Crystals that contain aluminium, calculated Fermi velocity, shear modulus, band gap and density

For 13 crystals that contain aluminium, the Fermi velocity, shear modulus, band gap and density below were calculated with PBEsol using VASP.

```
crystal,structure,mean Fermi velocity (×10⁵ m/s),shear modulus (GPa),band gap (eV),density (g/cm³)
MgAl,P4/mmm,11.657,33,0.0,2.254
AlCu3,Cu3Au type,10.608,53,0.0,7.514
Li2AlPt,F-43m,8.659,41,0.0,7.280
Al2NiPt,P4/mmm,7.584,56,0.0,9.809
ZrZn2Al,P4/mmm,6.084,75,0.0,6.371
Al2RhMo,P4/mmm,5.727,99,0.0,7.482
YAl,CsCl type,5.431,39,0.0,4.249
HfAl,Cmcm,4.726,77,0.0,9.225
Ca3Al,Fm-3m,3.880,16,0.0,2.033
AlRu2Mo,P4/mmm,3.837,105,0.0,9.722
AlOs2Mo,Heusler,3.577,122,0.0,14.741
Ti2AlGa,Pmmm,3.269,73,0.0,5.185
NbAlCoRu,P4mm,2.923,79,0.0,8.545
```

Of these crystals, AlOs2Mo has the highest shear modulus, at 122 GPa, and Ca3Al the lowest shear modulus, at 16 GPa. As a rule, the density is higher where the shear modulus is higher. Al2RhMo is an exception: its shear modulus is higher than that of Al2NiPt (99 GPa against 56 GPa), yet its density is lower (7.482 g/cm³ against 9.809 g/cm³). Averaged over the 3 crystals that contain molybdenum, the shear modulus is 109 GPa. Over the others it is 54 GPa.

With PBEsol, calculated band gaps are usually smaller than those measured.